Here you find 7 crystals of space group Amm2, each with its density, bulk modulus and estimated Vickers hardness. These numbers come from MACE-MPA-0+D3(BJ) calculations run in MACE.

| crystal | density (g/cm³) | bulk modulus (GPa) | estimated Vickers hardness (GPa) |
|---|---|---|---|
| GaIn3As4 | 5.42 | 58.19 | 3.3 |
| GaIn3As3P | 5.24 | 60.21 | 3.5 |
| GaIn3As2P2 | 5.04 | 66.19 | 3.9 |
| In4AsP3 | 4.90 | 68.51 | 3.9 |
| GaIn3P4 | 4.55 | 74.12 | 4.8 |
| Ga4AsP3 | 4.44 | 83.22 | 6.2 |
| Al4AsP3 | 2.76 | 100.06 | 6.2 |

The crystal ranked first in density is ranked last in bulk modulus, and so on down the whole table. Along Al4AsP3 2.76 g/cm³, Ga4AsP3 4.44 g/cm³, In4AsP3 4.90 g/cm³, where one element is replaced by the next one down its group, the density goes up at each step. Looking at the density column, the values range from 2.76 g/cm³ for Al4AsP3 up to 5.42 g/cm³ for GaIn3As4.